Covered here: 6 crystals of three elements, each with its Fermi velocity, maximum atomic spin moment and degree of spin polarisation near the Fermi level as calculated by PBE+rVV10L in VASP. Geometries come from an earlier relaxation with PBE.

```
crystal     structure  mean Fermi velocity (×10⁵ m/s)  max. spin moment of an atom (μB)  degree of spin polarisation (%)
MnFePt           Imm2                            3.55                              3.41                             24.0
GaNi2Ru       Heusler                            1.62                              0.74                             44.7
NiMoSi   half-Heusler                            2.02                              1.15                             24.9
FeNiPt           Imm2                            3.41                              2.91                             48.3
FePdPt           Imm2                            4.11                              3.10                             37.4
FeCoPt           Imm2                            2.69                              2.81                             69.6
```

Sorting by Fermi velocity shows a tendency: the higher the Fermi velocity, the larger the maximum atomic spin moment, with some departures. FePdPt and MnFePt run against this tendency: FePdPt has the higher Fermi velocity of the two (4.11 ×10⁵ m/s against 3.55 ×10⁵ m/s), yet its maximum atomic spin moment is smaller (3.10 μB against 3.41 μB). Among all entries, MnFePt shows the largest maximum atomic spin moment (3.41 μB) and GaNi2Ru the smallest (0.74 μB).